Here are 11 crystals that contain zirconium with their densities of states near the Fermi level, calculated with HSE06 using the unnamed plane-wave code. Before these calculations, I relaxed the structures with r2SCAN. As for the mean atomic mass, that is taken from the formula rather than calculated.

```
crystal	structure	DOS within 0.2 eV of the Fermi level (states/eV per atom)	mean atomic mass (u)
Zr2Sb	I4/mmm	0.50	101.4
Zr6ZnSb2	P-62m	0.38	95.1
Zr2WSi2	P4/mbm	0.25	84.5
Zr6AlSnC2	Fm-3m	0.47	71.7
ZrRu2Si2	I4/mmm	0.25	69.9
ZrTaMoSi6	P2	0.24	59.6
ZrNi2Si2	I4/mmm	0.37	53.0
Zr3CN2	Immm	0.23	52.3
Zr2CN	Pmmn	0.17	52.1
Y3ZrN4	Cmmm	0.13	51.7
ZrTi3N4	Pmmm	0.31	36.4
```

- Zr2Sb has the highest density of states near the Fermi level in the table, at 0.50 states/eV per atom, and Y3ZrN4 the lowest, at 0.13 states/eV per atom.
- Broadly speaking, a crystal with a higher density of states near the Fermi level also has a higher mean atomic mass, but the pattern is not strict.
- ZrTi3N4 doesn't follow this. Its density of states near the Fermi level is higher than that of ZrTaMoSi6 (0.31 states/eV per atom against 0.24 states/eV per atom), yet its mean atomic mass, 36.4 u, is lower than the 59.6 u of ZrTaMoSi6.
- The 4 crystals that contain nitrogen have a mean density of states near the Fermi level of 0.21 states/eV per atom, and the others one of 0.35 states/eV per atom.